Minimum optical phonon frequency, elastic constant C44, Poisson's ratio and formation energy of crystals of space group P4/mmm

This table lists the minimum optical phonon frequency, elastic constant C44, Poisson's ratio and formation energy of 9 crystals of space group P4/mmm, which I calculated with SevenNet-l3i5 in SevenNet.

| crystal | min. optical phonon at Γ (cm⁻¹) | C44 (GPa) | Poisson's ratio | formation energy (eV/atom) |
|---|---|---|---|---|
| Ti2CuRu | 125 | 60.88 | 0.370 | −0.4540 |
| TaNbC2 | 122 | 117.49 | 0.277 | −0.5802 |
| TiAl6W | 104 | 54.61 | 0.374 | −0.3196 |
| NbRhIr2 | 84 | 105.95 | 0.360 | −0.5520 |
| CsLaSb2O7 | 43 | 21.11 | 0.275 | −1.9352 |
| KGdRu2O6 | −84 | 51.72 | 0.350 | −1.6063 |
| RbLaZr2O6 | −107 | 63.48 | 0.279 | −3.1126 |
| Ba3ZnP2O | −118 | 7.59 | 0.340 | −1.2887 |
| TlBiSeS | −168 | 10.82 | 0.362 | −0.2430 |

Of all the crystals here, TaNbC2 has the highest elastic constant C44 (117.49 GPa) and Ba3ZnP2O the lowest elastic constant C44 (7.59 GPa). I see a tendency for crystals with a higher minimum optical phonon frequency to have a higher elastic constant C44 too, with some exceptions. Ti2CuRu has a higher minimum optical phonon frequency than NbRhIr2 (125 cm⁻¹ against 84 cm⁻¹), yet its elastic constant C44 is lower (60.88 GPa against 105.95 GPa). TiAl6W and RbLaZr2O6 also go against the tendency. TiAl6W has the higher minimum optical phonon frequency (104 cm⁻¹ against −107 cm⁻¹), yet its elastic constant C44 of 54.61 GPa is lower than that of RbLaZr2O6, which is 63.48 GPa. Averaged over the 4 crystals that contain oxygen, the elastic constant C44 is 35.98 GPa. For the rest it is 69.95 GPa. I list imaginary phonon frequencies as negative numbers. Where one appears, the structure is not stable in the form given.